### Volume per atom, density and formation energy of crystals that contain aluminium

Using MACE 0.3.16, the volume per atom, density and formation energy of the 13 crystals that contain aluminium collected in this table were computed with MACE-MPA-0.

| crystal | structure | volume per atom (Å³) | density (g/cm³) | formation energy (eV/atom) |
|---|---|---|---|---|
| Al12W | Im-3 | 16.503 | 3.93 | -0.08 |
| RbAlH4 | I-4m2 | 17.176 | 1.88 | -0.23 |
| AlGa3In2P6 | Cm | 22.742 | 3.96 | -0.38 |
| AlGa7As5P3 | Cm | 22.515 | 4.53 | -0.40 |
| Al2In2AsP3 | Fmm2 | 24.085 | 3.89 | -0.41 |
| Al3InAs3P | Cm | 23.989 | 3.91 | -0.44 |
| Al2Ga2PN3 | Amm2 | 13.213 | 4.19 | -0.65 |
| Al4CuPt3 | R3 | 14.415 | 10.90 | -0.87 |
| YAl2N3 | Cmcm | 11.058 | 4.63 | -1.09 |
| Al5BN6 | R3 | 9.742 | 3.26 | -1.28 |
| AlGaCu2O4 | P312 | 10.872 | 5.49 | -1.83 |
| TaAlPb2O6 | Pmm2 | 12.765 | 9.34 | -2.35 |
| LaYAl2O6 | Pmma | 10.823 | 5.80 | -3.44 |

- At the upper end of the range of formation energy lies Al12W with -0.08 eV/atom, and at the lower end LaYAl2O6 with -3.44 eV/atom.
- There is a general tendency for the volume per atom to be larger where the formation energy is higher.
- One deviation concerns Al12W and Al2In2AsP3, where the formation energy is higher for Al12W (-0.08 eV/atom, compared with -0.41 eV/atom for Al2In2AsP3) but the volume per atom of Al12W (16.503 Å³) is smaller than that of Al2In2AsP3 (24.085 Å³).